## Debye temperature, shear modulus and volume per atom, crystals that contain hafnium

Listed below are 15 crystals that contain hafnium. Their Debye temperature, shear modulus and volume per atom were calculated in UPET 0.3.1 with PET-MAD-S 1.6.

| crystal | structure | elastic Debye temperature (K) | shear modulus (GPa) | volume per atom (Å³) |
|---|---|---|---|---|
| Hf2GaC | R-3m | 378.68 | 95.2 | 16.207 |
| Hf2SnN4 | Imma | 436.90 | 92.3 | 13.116 |
| HfTa2NbC4 | Cm | 523.13 | 157.7 | 11.420 |
| Zr2HfCN2 | P3m1 | 575.76 | 147.0 | 12.299 |
| HfTiRu2O8 | P2/m | 544.08 | 92.2 | 11.051 |
| HfNbCN | P4/mmm | 544.46 | 148.4 | 11.484 |
| HfW2MoSi5 | Cm | 416.40 | 92.8 | 14.560 |
| Hf3Ti2MoN6 | P-62m | 638.64 | 194.0 | 10.492 |
| MgHfSi | P6_3/mmc | 374.59 | 63.2 | 17.534 |
| HfWSi | P3m1 | 282.83 | 59.5 | 17.734 |
| HfW2MoN4 | P-3m1 | 557.67 | 188.9 | 10.431 |
| Zr2HfV2N5 | R-3m | 611.84 | 137.3 | 10.655 |
| ZrHf4TiN4 | Pm | 414.05 | 98.9 | 13.598 |
| Hf2MoN3 | P-3m1 | 418.46 | 96.5 | 11.139 |
| ZrHfPdSi | Pm | 275.81 | 43.1 | 18.245 |

Mostly, a crystal with a higher Debye temperature has a smaller volume per atom. Zr2HfCN2 and HfTiRu2O8 go against this. Zr2HfCN2 has the higher Debye temperature (575.76 K against 544.08 K) but a larger volume per atom (12.299 Å³ against 11.051 Å³). The tendency also fails for HfNbCN and Hf2MoN3: with a higher Debye temperature than Hf2MoN3 (544.46 K against 418.46 K), HfNbCN still has a larger volume per atom (11.484 Å³ against 11.139 Å³). The Debye temperature of HfW2MoSi5 (416.40 K) is close to that of Hf2MoN3 (418.46 K), while their volume per atom differs clearly, 14.560 Å³ against 11.139 Å³. The largest volume per atom belongs to ZrHfPdSi at 18.245 Å³, the smallest volume per atom to HfW2MoN4 at 10.431 Å³.